A comparison of density of states near the Fermi level and volume per atom across crystals of space group Pmmm

For 16 crystals of space group Pmmm, we collect here the density of states near the Fermi level and volume per atom as obtained from PBE calculations carried out in CP2K. The mean atomic mass simply reflects the formula of each crystal and is not a calculated result.

```
crystal     DOS within 0.2 eV of the Fermi level (states/eV per atom)  mean atomic mass (u)  volume per atom (Å³)
Sc2PBr2Cl                                                        0.35                  52.7                  24.7
CdSnH3F3                                                         0.12                  36.4                  17.7
TaNbW2                                                           0.71                 160.4                  16.9
Zr2TiNbSi4                                                       0.53                  54.4                  16.7
Nb3Al5                                                           0.55                  51.7                  16.5
TaW2Mo                                                           0.40                 161.1                  16.4
TaNb3P4                                                          0.72                  72.9                  16.3
Zr2TaVSi4                                                        0.50                  65.8                  16.2
Hf2VMoSi4                                                        0.79                  77.0                  15.6
CdGeH3F3                                                         0.10                  30.6                  15.3
Ta2Al3Ru3                                                        0.47                  93.3                  15.2
ZrTi2VSi4                                                        0.59                  43.8                  15.1
CdSiH3F3                                                         0.08                  25.1                  14.7
Ti2TaVSi4                                                        0.53                  55.0                  14.6
TiCoRuMo                                                         1.31                  76.0                  14.0
VAlB4                                                            0.32                  20.2                   8.1
```

At one end of the range stands Sc2PBr2Cl, with a volume per atom of 24.7 Å³, and at the other VAlB4, with 8.1 Å³. There is no evident connection here between the mean atomic mass and the volume per atom. When one element is replaced by the next down its group of the periodic table, the volume per atom rises at each step: CdSiH3F3 14.7 Å³, CdGeH3F3 15.3 Å³, CdSnH3F3 17.7 Å³.